## Properties of crystals of three elements: elastic constant C11 and Young's modulus

Listed here are elastic constant C11 and Young's modulus for 12 crystals of three elements. The values were obtained from calculations with PBEsol in VASP.

| crystal | structure | C11 (GPa) | Young's modulus (GPa) |
|---|---|---|---|
| NiRuSi2 | P4/mmm | 353 | 218.8 |
| BaZrO3 | cubic perovskite | 323 | 245.6 |
| GaCu3N | Pm-3m | 202 | 92.2 |
| MnNiSb | half-Heusler | 194 | 145.6 |
| LiTiS2 | R-3m | 159 | 118.4 |
| CdAg2Au | P-3m1 | 156 | 80.2 |
| Ga3AlAs4 | P-4m2 | 135 | 105.6 |
| Ga5Sb4As | I-4 | 88 | 80.1 |
| NaInO | P4/mmm | 74 | 91.6 |
| Na2ZnGe | F-43m | 59 | 15.1 |
| NaLi2Pb | Heusler | 36 | 39.4 |
| Rb2PtCl4 | P4/mmm | 24 | 19.1 |

- Of the listed crystals, BaZrO3 has the highest Young's modulus, at 245.6 GPa, and Na2ZnGe the lowest, at 15.1 GPa.
- Crystals with a higher Young's modulus mostly have a higher elastic constant C11 as well.
- Not all crystals follow this pattern. For LiTiS2, the Young's modulus is 118.4 GPa and thus higher than the 92.2 GPa of GaCu3N, while the elastic constant C11 of LiTiS2 (159 GPa) is lower than that of GaCu3N (202 GPa).
- Averaged over the 3 crystals that contain sodium, the Young's modulus is 48.7 GPa. The remaining crystals average 122.8 GPa.